For 16 crystals that contain zinc, the density, refractive index and static permittivity given below were calculated with PBEsol using the unnamed plane-wave code.

| crystal | structure | density (g/cm³) | long-wavelength refractive index | static relative permittivity |
|---|---|---|---|---|
| MgZnF4 | I4_1md | 4.1 | 1.518 | 6.7 |
| RbZnF3 | cubic perovskite | 5.0 | 1.603 | 8.5 |
| MgZn5S6 | Pmm2 | 3.8 | 2.392 | 8.6 |
| ZnS | P6_3mc | 4.2 | 2.462 | 8.9 |
| ZnAlNO | Pmc2_1 | 4.6 | 2.140 | 9.6 |
| ZnCu2SiS4 | Pmn2_1 | 4.1 | 2.773 | 9.7 |
| Zn3BeSe4 | P-43m | 5.2 | 2.649 | 9.7 |
| Li2ZnGeTe2Se2 | P1 | 4.5 | 2.734 | 10.2 |
| MgZn5Te6 | Pmm2 | 5.4 | 2.897 | 10.9 |
| ZnBe2Cd3Te6 | P1 | 5.7 | 2.920 | 11.0 |
| Mg3ZnO4 | Pm-3m | 4.4 | 1.947 | 13.3 |
| BaZnSO | Cmcm | 5.5 | 2.318 | 16.5 |
| TiZn2SnO6 | R3 | 6.0 | 2.332 | 20.8 |
| Zn4Si3GeO12 | R3 | 5.8 | 2.056 | 21.2 |
| TiZn2GeO6 | R3 | 5.9 | 2.379 | 31.1 |
| TiZn2PbO6 | R3 | 7.2 | 2.596 | 31.4 |

Comparing any two crystals, the one with the higher density usually has the higher static permittivity too. RbZnF3 and ZnCu2SiS4 go against this tendency: RbZnF3 has the higher density (5.0 g/cm³ against 4.1 g/cm³), yet its static permittivity, 8.5, is lower than that of ZnCu2SiS4, 9.7. Although the density of ZnBe2Cd3Te6 (5.7 g/cm³) is close to that of Zn4Si3GeO12 (5.8 g/cm³), their static permittivities differ clearly: 11.0 against 21.2. Averaged over the 3 crystals that contain titanium, the static permittivity is 27.8. For the remaining crystals the mean is 11.1. Calculations of this kind do not show whether all of these crystals can be made. Some of them exist only on paper.